**Lattice parameter a, Fermi velocity, minimum optical phonon frequency and maximum zone-centre phonon frequency without LO shift in a set of crystals of space group Fd-3m**

Using VASP 6.6.1 with PBEsol, we calculated the lattice parameter a, Fermi velocity, minimum optical phonon frequency and maximum zone-centre phonon frequency without LO shift for 12 crystals of space group Fd-3m. The table shows what came out.

```
crystal  a (Å)  mean Fermi velocity (×10⁵ m/s)  min. optical phonon at Γ (cm⁻¹)  max. phonon at Γ, no LO shift (cm⁻¹)
ZnCd      6.63                           15.25                               77                                120.68
CdAg      6.63                           14.83                              102                                140.90
ZnAu      6.30                           14.22                              100                                144.35
AlCd      6.81                           12.64                               96                                163.54
ZnAg      6.27                           14.26                              116                                166.38
ZnCu      5.83                           13.03                              153                                212.79
MgCd      6.93                           12.26                               93                                222.63
ZnAl      6.34                           13.38                              101                                239.10
NbW       6.41                            7.64                              172                                254.86
MgZn      6.50                           11.59                              106                                277.15
AlCu      5.99                            8.33                              128                                328.01
LiCd      6.61                           10.35                              120                                334.59
```

Of the crystals in the table, ZnCd has the highest Fermi velocity, at 15.25 ×10⁵ m/s, and NbW has the lowest Fermi velocity, at 7.64 ×10⁵ m/s. On the whole, the Fermi velocity goes down as the maximum zone-centre phonon frequency without LO shift goes up: where the maximum zone-centre phonon frequency without LO shift is higher, the Fermi velocity tends to be lower. The tendency does not hold everywhere. Compare ZnAl and AlCd: the maximum zone-centre phonon frequency without LO shift is 239.10 cm⁻¹ for ZnAl and 163.54 cm⁻¹ for AlCd, while the Fermi velocity is 13.38 ×10⁵ m/s for ZnAl and 12.64 ×10⁵ m/s for AlCd, so the Fermi velocity of ZnAl is higher. We find a further case in LiCd and NbW. With 334.59 cm⁻¹, the maximum zone-centre phonon frequency without LO shift of LiCd is higher than the 254.86 cm⁻¹ of NbW, yet the Fermi velocity of LiCd, 10.35 ×10⁵ m/s, is higher than that of NbW, 7.64 ×10⁵ m/s. If we split the table, the 6 crystals that contain zinc come to a mean Fermi velocity of 13.62 ×10⁵ m/s, compared with 11.01 ×10⁵ m/s for the others. Along ZnCu 13.03 ×10⁵ m/s, ZnAg 14.26 ×10⁵ m/s, ZnAu 14.22 ×10⁵ m/s, where a single element moves down its group, the Fermi velocity follows no steady direction.